## Arsenic interstitials: calculated defect formation energy and maximum shift of a host atom

The table below lists the defect formation energy and maximum shift of a host atom of 9 arsenic interstitials, all of which were calculated with PBEsol in GPAW.

| crystal | crystal structure | defect | defect formation energy (eV) | max. shift of a host atom (Å) |
|---|---|---|---|---|
| CdAs2O6 | P-31m | As interstitial, cell of 28 atoms | 5.054 | 1.64 |
| GaAs | I-4m2 | As interstitial, −3% biaxial strain in the (001) plane, cell of 33 atoms | 3.723 | 0.91 |
| AlAs | wurtzite | As interstitial, cell of 37 atoms | 3.545 | 1.40 |
| AlGa2As3 | P3m1 | As interstitial, cell of 25 atoms | 3.251 | 0.97 |
| Ga3AlAs4 | Amm2 | As interstitial, cell of 33 atoms | 3.160 | 1.35 |
| Al2AsP | P3m1 | As interstitial, cell of 37 atoms | 2.874 | 1.17 |
| Ga5InAs6 | Pmm2 | As interstitial, cell of 25 atoms | 2.823 | 1.32 |
| GaInAs2 | Pm | As interstitial, cell of 33 atoms | 2.291 | 1.42 |
| InAs | wurtzite | As interstitial, cell of 37 atoms | 2.197 | 1.47 |

The largest maximum shift of a host atom in the table belongs to the As interstitial in CdAs2O6 (1.64 Å), and the smallest to the As interstitial in GaAs (0.91 Å). The maximum shift of a host atom and the defect formation energy do not appear to be connected in any clear way for these crystals. The 5 crystals that contain gallium have a mean maximum shift of a host atom of 1.19 Å, against 1.42 Å for the remaining ones. The defects are neutral, and their energies refer to atoms exchanged with the pure elements.